Given: the formation energy and Young's modulus of 14 crystals that contain arsenic, as calculated with PBE+D3 in CP2K.

```json
[
  {"crystal": "LaAs", "structure": "rock salt", "formation energy (eV/atom)": -1.59, "Young's modulus (GPa)": 104.89},
  {"crystal": "LaAs", "structure": "NiAs type", "formation energy (eV/atom)": -1.38, "Young's modulus (GPa)": 88.89},
  {"crystal": "LaAs", "structure": "P6_3/mmc", "formation energy (eV/atom)": -1.32, "Young's modulus (GPa)": 31.45},
  {"crystal": "Ca4SbAs", "structure": "I4mm", "formation energy (eV/atom)": -0.95, "Young's modulus (GPa)": 69.79},
  {"crystal": "Ca4BiAs", "structure": "I4mm", "formation energy (eV/atom)": -0.88, "Young's modulus (GPa)": 65.64},
  {"crystal": "Al5GaAsPN4", "structure": "P3", "formation energy (eV/atom)": -0.80, "Young's modulus (GPa)": 187.34},
  {"crystal": "Al3AsP2", "structure": "P3m1", "formation energy (eV/atom)": -0.62, "Young's modulus (GPa)": 115.48},
  {"crystal": "Al2AsP", "structure": "R3m", "formation energy (eV/atom)": -0.57, "Young's modulus (GPa)": 111.99},
  {"crystal": "Al4SbAsP2", "structure": "Pmm2", "formation energy (eV/atom)": -0.46, "Young's modulus (GPa)": 103.53},
  {"crystal": "AlGa2As2P", "structure": "I-4m2", "formation energy (eV/atom)": -0.44, "Young's modulus (GPa)": 109.63},
  {"crystal": "AlInAsP", "structure": "P3m1", "formation energy (eV/atom)": -0.36, "Young's modulus (GPa)": 85.88},
  {"crystal": "Ga3In2As4P", "structure": "R3m", "formation energy (eV/atom)": -0.31, "Young's modulus (GPa)": 85.38},
  {"crystal": "Al3GaSb2As2", "structure": "Pm", "formation energy (eV/atom)": -0.29, "Young's modulus (GPa)": 87.50},
  {"crystal": "AlBAsN", "structure": "P-6m2", "formation energy (eV/atom)": -0.20, "Young's modulus (GPa)": 107.11}
]
```

- The Young's modulus gives no clear guide to the formation energy here.
- A near-equal Young's modulus (104.89 GPa against 103.53 GPa) does not give LaAs (rock salt) and Al4SbAsP2 a similar formation energy. It is −1.59 eV/atom for LaAs (rock salt) and −0.46 eV/atom for Al4SbAsP2.
- The Young's modulus ranges from 31.45 GPa for LaAs (P6_3/mmc) to 187.34 GPa for Al5GaAsPN4.
- The mean Young's modulus is 113.56 GPa among the 8 crystals that contain aluminium and 74.34 GPa among the rest.